This table holds calculated density of states near the Fermi level, maximum atomic spin moment and substitution energy for 7 iron-doped crystals. I ran the calculations in VASP at the PBEsol level.

```
crystal	crystal structure	defect	DOS within 0.4 eV of the Fermi level (states/eV per atom)	max. spin moment of an atom (μB)	substitution energy (eV)
Mg2VO4	spinel	Fe-doped, cell of 28 atoms	0.356	3.893	2.436
TaCo4Ir	F-43m	Fe-doped, cell of 24 atoms	1.316	2.160	-0.144
NaAlSi	P4/nmm	Fe-doped, +0.75% biaxial strain in the (001) plane, cell of 24 atoms	0.305	1.989	0.578
OsMo3	Pm-3n	Fe-doped, cell of 32 atoms	0.959	1.875	0.287
CoNiO2	R-3m	Fe-doped, cell of 28 atoms	0.700	1.265	-0.096
NbWC	P3m1	Fe-doped, cell of 27 atoms	0.429	1.196	0.984
AlCo	WC type	Fe-doped, cell of 36 atoms	0.765	1.122	0.356
```

The density of states near the Fermi level and the substitution energy tend to move in opposite directions, with some exceptions. I note Fe-doped Mg2VO4 and Fe-doped NaAlSi as one departure from the rule. The density of states near the Fermi level of Fe-doped Mg2VO4 (0.356 states/eV per atom) is higher than that of Fe-doped NaAlSi (0.305 states/eV per atom), and still its substitution energy, 2.436 eV, is higher than 0.578 eV. No crystal here has a substitution energy above that of Fe-doped Mg2VO4 (2.436 eV) or below that of Fe-doped TaCo4Ir (-0.144 eV). For the crystals that contain cobalt, 3 in all, the substitution energy averages 0.039 eV, while the others average 1.071 eV.

I consider only neutral defects, with energies given for atoms exchanged with the pure elements.